Density of states near the Fermi level, maximum shift of a host atom, defect formation energy and outward shift of the neighbours of point defects in crystals that contain zirconium

The table lists the density of states near the Fermi level, maximum shift of a host atom, defect formation energy and outward shift of the neighbours of 8 point defects in crystals that contain zirconium, calculated with PBE in VASP.

```
crystal     crystal structure                                                                   defect  DOS within 0.4 eV of the Fermi level (states/eV per atom)  max. shift of a host atom (Å)  defect formation energy (eV)  mean outward shift of neighbours (Å)
Zr10Al6O                P-31m                               Zr vacancy (site 2 of 3), cell of 33 atoms                                                       0.94                          0.258                          2.51                                −0.123
ZrAs                 P6_3/mmc                                      As-on-Zr antisite, cell of 32 atoms                                                       0.38                          0.123                          5.66                                −0.014
ZrTi3Si8                 C222                               Si vacancy (site 1 of 3), cell of 23 atoms                                                       0.52                          0.117                          2.49                                −0.017
Zr2Hf3C2N3                 Cm                      C vacancy (next to 5 Hf and 1 Zr), cell of 29 atoms                                                       0.26                          0.095                          1.96                                 0.085
ZrN                      Cmcm  N vacancy, +2.25% biaxial strain in the (10-10) plane, cell of 31 atoms                                                       0.34                          0.076                         −0.19                                 0.064
ZrW2              cubic Laves                                       Zr-on-W antisite, cell of 24 atoms                                                       0.58                          0.055                          1.48                                 0.049
ZrTiN2                   R-3m                                      Ti-on-Zr antisite, cell of 28 atoms                                                       0.43                          0.051                          0.10                                −0.049
Zr3CN2                  P-3m1                                        N-on-C antisite, cell of 24 atoms                                                       0.30                          0.023                         −1.59                                 0.011
```

There is a tendency for the maximum shift of a host atom to be larger when the defect formation energy is higher. The tendency does not hold for the As-on-Zr antisite in ZrAs and the Zr vacancy in Zr10Al6O. Although the As-on-Zr antisite in ZrAs has a higher defect formation energy (5.66 eV against 2.51 eV), its maximum shift of a host atom of 0.123 Å is smaller than the 0.258 Å of the Zr vacancy in Zr10Al6O. Of all entries, the Zr vacancy in Zr10Al6O has the largest maximum shift of a host atom (0.258 Å) and the N-on-C antisite in Zr3CN2 the smallest maximum shift of a host atom (0.023 Å). Similar defect formation energies do not guarantee similar maximum shifts of a host atom: the Zr vacancy in Zr10Al6O has 2.51 eV and 0.258 Å, the Si vacancy in ZrTi3Si8 has 2.49 eV and 0.117 Å. Only neutral defects are considered. Their energies assume that atoms are exchanged with the pure elements.